Calculations with LDA, carried out in CP2K, gave the volume per atom, formation energy and density of 7 crystals of space group Cm shown in the table. The mean atomic mass in the table was obtained from the chemical formula and was not a result of the calculations.

\begin{tabular}{lrrrr}
\hline
crystal & volume per atom (Å³) & formation energy (eV/atom) & mean atomic mass (u) & density (g/cm³) \\
\hline
YScIn2N4 & 12.4 & -1.1219 & 52.4 & 7.0 \\
Sb2As2Te5Se & 28.5 & -0.0297 & 111.0 & 6.5 \\
YScAl2N4 & 10.5 & -1.7536 & 30.5 & 4.8 \\
Ga2In4As3P3 & 24.4 & -0.2507 & 76.4 & 5.2 \\
GaAlP2 & 19.9 & -0.5243 & 39.7 & 3.3 \\
AlGa3SbPN2 & 17.0 & -0.2872 & 52.1 & 5.1 \\
YScGa2N4 & 11.2 & -1.2282 & 41.2 & 6.1 \\
\hline
\end{tabular}

The density was highest for YScIn2N4 (7.0 g/cm³) and lowest for GaAlP2 (3.3 g/cm³). When the crystals were compared pairwise, the one with the higher mean atomic mass usually also had the higher density. The trend was broken by Sb2As2Te5Se and YScIn2N4: although the mean atomic mass was higher for Sb2As2Te5Se (111.0 u) than for YScIn2N4 (52.4 u), the density of Sb2As2Te5Se was lower, at 6.5 g/cm³ against 7.0 g/cm³. The lower density of Sb2As2Te5Se compared with YScIn2N4, despite its heavier atoms, is explained by the volume per atom: 28.5 Å³ for Sb2As2Te5Se against 12.4 Å³ for YScIn2N4. For YScIn2N4 and AlGa3SbPN2, the mean atomic mass was almost equal, 52.4 u versus 52.1 u, while the density was 7.0 g/cm³ for YScIn2N4 and 5.1 g/cm³ for AlGa3SbPN2. The mean density was 4.4 g/cm³ among the 3 crystals that contain aluminium and 6.2 g/cm³ among those that did not. Replacing one element by the next one down its group increased the density at every step: YScAl2N4 4.8 g/cm³, YScGa2N4 6.1 g/cm³, YScIn2N4 7.0 g/cm³.

Whether all of these crystals can actually be made was not addressed by the calculations, and some of them exist only on paper.